### Minimum direct gap and electron affinity of films with (11-20) faces

This table holds minimum direct gap and electron affinity for 6 films with (11-20) faces. The values come from BLYP calculations run in SIESTA 5.4.2. The crystal structures had been relaxed with r2SCAN before these calculations.

\begin{tabular}{lrrrr}
\hline
crystal & crystal structure & film & minimum direct gap (eV) & electron affinity (eV) \\
\hline
NaYS2(11-20) & R-3m & 4.0 Å & 3.13 & 2.0 \\
NaNbO3(11-20) & R3c & 5.5 Å & 3.36 & 2.1 \\
SnPb4Te3S2(11-20) & R-3m & 4.4 Å & 1.35 & 3.0 \\
AlGa2In2Sb5(11-20) & R3m & 9.0 Å & 0.95 & 3.4 \\
Si6GeC(11-20) & R3m & 3.7 Å & 0.89 & 3.9 \\
GaAlAs2(11-20) & R3m & 6.0 Å & 0.65 & 4.4 \\
\hline
\end{tabular}

In most pairs, the crystal with the larger electron affinity has the smaller minimum direct gap. The tendency does not hold for NaNbO3(11-20) and NaYS2(11-20). The electron affinity of NaNbO3(11-20) is larger, at 2.1 eV against 2.0 eV, but its minimum direct gap is larger: 3.36 eV against 3.13 eV. The largest electron affinity in the table belongs to GaAlAs2(11-20), at 4.4 eV. At the other end is NaYS2(11-20), with 2.0 eV.